## Table of change in volume per atom and density of states near the Fermi level for point defects in crystals that contain aluminium

The following table contains the change in volume per atom and density of states near the Fermi level of 17 point defects in crystals that contain aluminium. None of the values are measured. They were obtained from calculations with HSE06 in the unnamed plane-wave code.

| crystal | crystal structure | defect | change in volume (%) | DOS within 0.4 eV of the Fermi level (states/eV per atom) |
|---|---|---|---|---|
| AlP | NiAs type | 4.17% Si | 0.619 | 0.117 |
| AlPt | P2_13 | 3.12% Mn | 0.452 | 0.120 |
| TaAl3 | I4/mmm | V-doped, cell of 36 atoms | -0.808 | 0.128 |
| AlAs | NiAs type | Si-doped, cell of 36 atoms | -0.234 | 0.131 |
| TaAlCo2 | Heusler | Sn-doped, cell of 32 atoms | 1.481 | 0.152 |
| Al3Ir | P6_3/mmc | 1.85% Ga | 0.044 | 0.172 |
| Ti2AlC | P6_3/mmc | 5.56% Sn | 0.337 | 0.274 |
| NbAl3 | I4/mmm | Ni-doped, cell of 36 atoms | -0.453 | 0.277 |
| Al2Cu | I4/mcm | 6.25% Li | -0.085 | 0.292 |
| TiAlCu2 | Heusler | Ag-doped, cell of 32 atoms | 1.429 | 0.320 |
| Ti2AlN | P6_3/mmc | Nb-doped, cell of 32 atoms | 0.491 | 0.320 |
| Nb2AlC | P6_3/mmc | 25% Sn | 2.221 | 0.329 |
| TiAl2 | I4_1/amd | Ge-doped, cell of 24 atoms | -0.386 | 0.347 |
| AlNi | CsCl type | 12.5% Hf | 5.337 | 0.350 |
| Ba3Al3Ga2 | P6_3/mmc | Li-doped, cell of 32 atoms | 0.969 | 0.369 |
| AlPt3 | I4/mcm | Ga-doped, cell of 32 atoms | 0.202 | 0.395 |
| AlRu | CsCl type | Cr-doped, cell of 32 atoms | -0.390 | 0.528 |

For the crystals listed, the density of states near the Fermi level and the change in volume per atom appear to vary independently of each other. Of all the entries, AlP with 4.17% Si shows the lowest density of states near the Fermi level and Cr-doped AlRu the highest, with values of 0.117 states/eV per atom and 0.528 states/eV per atom respectively. Although Ge-doped TiAl2 and AlNi with 12.5% Hf are almost equal in density of states near the Fermi level, at 0.347 states/eV per atom and 0.350 states/eV per atom, their change in volume per atom differs markedly: -0.386 % against 5.337 %.